## Distance to the site's neighbours, density of states near the Fermi level and change in volume per atom of lead-doped crystals that contain niobium

Calculated distance to the site's neighbours, density of states near the Fermi level and change in volume per atom of 15 lead-doped crystals that contain niobium (r2SCAN, VASP).

| crystal | crystal structure | defect | mean distance to neighbours (Å) | DOS within 0.4 eV of the Fermi level (states/eV per atom) | change in volume (%) |
|---|---|---|---|---|---|
| Ta3NbC4 | Cmmm | Pb-doped, cell of 32 atoms | 2.34 | 0.32 | 2.6 |
| Hf2Ta2NbC5 | R3m | Pb-doped, cell of 30 atoms | 2.39 | 0.25 | 2.8 |
| Ta2NbN3 | P-6 | Pb-doped, cell of 36 atoms | 2.40 | 0.17 | 3.2 |
| Hf2Ta3NbC6 | P2/m | Pb-doped, cell of 24 atoms | 2.40 | 0.26 | 3.5 |
| Zr2TaNbN4 | Pmm2 | Pb-doped, cell of 32 atoms | 2.44 | 0.33 | 3.1 |
| NbN | NiAs type | Pb-doped, cell of 36 atoms | 2.44 | 0.24 | 2.6 |
| HfTa2Nb3N6 | Amm2 | Pb-doped, cell of 24 atoms | 2.45 | 0.28 | 4.0 |
| TaNbMo2P4 | Amm2 | Pb-doped, cell of 24 atoms | 2.70 | 0.42 | 4.7 |
| NbAlRu2 | Heusler | Pb-doped, cell of 32 atoms | 2.75 | 0.36 | 1.7 |
| Nb | bcc | Pb-doped, cell of 32 atoms | 2.95 | 1.23 | 0.9 |
| NbAlWC | P6_3mc | Pb-doped, cell of 32 atoms | 2.98 | 0.47 | 1.9 |
| Nb6AlGa | Pm-3 | Pb-doped, cell of 32 atoms | 2.99 | 1.15 | 1.5 |
| Nb3In | Pm-3n | Pb-doped, cell of 32 atoms | 2.99 | 1.23 | 0.3 |
| Nb3Bi | Pm-3n | Pb-doped, cell of 32 atoms | 2.99 | 0.70 | 0.0 |
| Nb2SnC | P6_3/mmc | Pb-doped, cell of 32 atoms | 3.14 | 0.47 | 0.6 |

Crystals with a higher density of states near the Fermi level mostly have a larger distance to the site's neighbours. Compared with Pb-doped NbN, Pb-doped Ta3NbC4 has the higher density of states near the Fermi level (0.32 states/eV per atom against 0.24 states/eV per atom), yet its distance to the site's neighbours of 2.34 Å is smaller than the 2.44 Å of Pb-doped NbN. Another exception: Pb-doped Nb exceeds Pb-doped Nb2SnC in density of states near the Fermi level (1.23 states/eV per atom against 0.47 states/eV per atom), while its distance to the site's neighbours of 2.95 Å is smaller than the 3.14 Å of Pb-doped Nb2SnC. The mean distance to the site's neighbours is 2.45 Å among the 7 crystals that contain tantalum and 2.90 Å among the others.